**Films with (110) faces: mean nearest-neighbour distance and surface energy**

So we have 16 films with (110) faces. For each, the table shows the mean nearest-neighbour distance and surface energy, calculated with PET-OMat-S. The code was UPET.

```
crystal	crystal structure	film	mean nearest-neighbour distance (Å)	surface energy (J/m²)
W6C5(110)	C2/m	13.1 Å	2.08	1.84
ZrNbCN(110)	P4/mmm	6.7 Å	2.22	1.21
YInN2(110)	P4/mmm	9.5 Å	2.34	0.78
NiSiAs(110)	half-Heusler	5.9 Å	2.37	0.67
TiRuTe(110)	half-Heusler	4.3 Å	2.39	1.16
ZnSe(110)	zinc blende	14.2 Å	2.45	0.30
RuSi(110)	CsCl type	10.3 Å	2.49	1.54
MoAs(110)	I4_1md	4.7 Å	2.53	1.20
CrMo2(110)	I4/mmm	6.5 Å	2.54	2.81
GaInPt(110)	half-Heusler	4.4 Å	2.59	0.69
CoNiPt2(110)	Pmmm	6.5 Å	2.60	1.73
TaNb3(110)	Fm-3m	9.3 Å	2.77	2.04
GePb(110)	zinc blende	11.4 Å	2.79	0.46
HgTe(110)	zinc blende	7.1 Å	2.83	0.12
Au(110)	fcc	4.3 Å	2.83	0.92
MgTi(110)	CsCl type	9.4 Å	2.84	0.94
```

The surface energy runs from 0.12 J/m² for HgTe(110) up to 2.81 J/m² for CrMo2(110). Compare the mean nearest-neighbour distance with the surface energy. There's no clear pattern in this table. MoAs(110) and CrMo2(110) have nearly equal mean nearest-neighbour distances, 2.53 Å and 2.54 Å. Their surface energies differ clearly, 1.20 J/m² and 2.81 J/m².